# Crystals that contain gallium: density, minimum direct gap and mean nearest-neighbour distance

Listed below are 11 crystals that contain gallium with their density, minimum direct gap and mean nearest-neighbour distance, as computed with PBE+rVV10L in VASP 6.6.1.

| crystal | density (g/cm³) | minimum direct gap (eV) | mean nearest-neighbour distance (Å) |
|---|---|---|---|
| GaAlN2 (R3m) | 4.7 | 2.53 | 1.91 |
| GaAlN2 (P3m1) | 4.7 | 2.70 | 1.92 |
| GaN (wurtzite) | 6.0 | 1.73 | 1.96 |
| AlGa2N3 (P-3m1) | 6.2 | 2.44 | 2.09 |
| Ba2TaGaO6 (P4/mmm) | 7.6 | 1.70 | 2.16 |
| GaAlP2 (R3m) | 3.2 | 1.76 | 2.38 |
| Ga2AsP (P-4m2) | 4.6 | 0.88 | 2.41 |
| Al2Ga3As5 (R3m) | 4.5 | 0.63 | 2.48 |
| GaAlAs2 (R3m) | 4.4 | 0.71 | 2.48 |
| Al5Ga2InSb2As6 (Pm) | 4.4 | 0.48 | 2.51 |
| Ga3InSe4 (P3m1) | 5.0 | 0.58 | 2.53 |

Ga3InSe4 has the largest mean nearest-neighbour distance in the table, 2.53 Å. The smallest value, 1.91 Å, belongs to GaAlN2 (R3m). The mean nearest-neighbour distance tends to fall as the minimum direct gap rises across the table. Although GaAlN2 (P3m1) has a larger minimum direct gap than GaAlN2 (R3m) (2.70 eV and 2.53 eV), its mean nearest-neighbour distance of 1.92 Å is larger than the 1.91 Å of GaAlN2 (R3m). Moving one element down its group gives the series GaAlN2 (R3m) 1.91 Å, GaAlP2 2.38 Å, GaAlAs2 2.48 Å, along which the mean nearest-neighbour distance rises throughout.